For 9 point defects in crystals that contain germanium, the density of states near the Fermi level and defect formation energy were calculated with PBEsol in GPAW 26.7.0. The results are given below.

| crystal | crystal structure | defect | DOS within 0.4 eV of the Fermi level (states/eV per atom) | defect formation energy (eV) |
|---|---|---|---|---|
| Si4Ge2SnC3 | P3m1 | Sn-on-Si antisite (site 3 of 4), cell of 30 atoms | 0.174 | 0.0 |
| Si3Ge2C | I-4m2 | Si vacancy (next to 2 Ge and 2 Si), cell of 29 atoms | 0.061 | 0.8 |
| In2GeTe4 | – | In vacancy, sheet, cell of 27 atoms | 0.397 | 2.0 |
| YTiGe | P4/nmm | H interstitial, cell of 25 atoms | 0.983 | −0.9 |
| SiGe2Sn3 | P3m1 | Ge vacancy (next to 1 Ge and 3 Si), cell of 23 atoms | 0.301 | 1.3 |
| BeGeAsP | R3m | Be vacancy, cell of 27 atoms | 0.200 | 2.2 |
| Si2GeC | R3m | Ge-on-Si antisite (next to 4 C), cell of 32 atoms | 0.205 | 0.8 |
| W3MoSi6Ge2 | Pm | Si vacancy (next to 4 Ge, 1 Mo, 1 Si and 4 W), cell of 23 atoms | 0.377 | 2.5 |
| SiGe2Sn | R3m | Sn-on-Si antisite (site 2 of 2), cell of 32 atoms | 0.089 | −0.1 |

The largest and smallest values of density of states near the Fermi level are found for the H interstitial in YTiGe (0.983 states/eV per atom) and the Si vacancy in Si3Ge2C (0.061 states/eV per atom) respectively. No consistent trend links the density of states near the Fermi level to the defect formation energy across these crystals. Splitting the table, the 6 crystals that contain silicon give a mean density of states near the Fermi level of 0.201 states/eV per atom and the others a mean of 0.527 states/eV per atom. Defect energies are given for neutral defects, with atoms exchanged with the pure elements.